# Mean nearest-neighbour distance, density and formation energy across crystals of space group Amm2

The table lists the mean nearest-neighbour distance, density and formation energy of 13 crystals of space group Amm2, calculated with SevenNet-l3i5+D3(BJ) in SevenNet.

| crystal | mean nearest-neighbour distance (Å) | density (g/cm³) | formation energy (eV/atom) |
|---|---|---|---|
| In4SbAs2P | 2.62 | 5.391 | -0.13 |
| Al4SbAs2P | 2.44 | 3.597 | -0.34 |
| Ga4SbAs2P | 2.43 | 5.156 | -0.25 |
| BaSrZr2O6 | 2.23 | 5.623 | -3.30 |
| SrZrO3 | 2.17 | 5.153 | -3.27 |
| Ba2HfTiO6 | 2.14 | 7.091 | -3.33 |
| Ba2TiSnO6 | 2.14 | 6.455 | -2.76 |
| Ba2TiPbO6 | 2.14 | 6.995 | -2.48 |
| KLaTi2O6 | 2.09 | 5.124 | -3.14 |
| Sr2ZrTiO6 | 2.08 | 5.037 | -3.24 |
| BaCaTi2O6 | 2.04 | 4.970 | -3.18 |
| BaTi2SnO6 | 2.00 | 5.734 | -2.75 |
| PbTiO3 | 2.00 | 7.973 | -2.37 |

The density ranges from 3.597 g/cm³ for Al4SbAs2P up to 7.973 g/cm³ for PbTiO3. In this set the density does not follow the mean nearest-neighbour distance in any clear way. Down the group, the density grows steadily: Al4SbAs2P 3.597 g/cm³, Ga4SbAs2P 5.156 g/cm³, In4SbAs2P 5.391 g/cm³. Calculations like these leave open whether every listed crystal can be made, and some exist only on paper.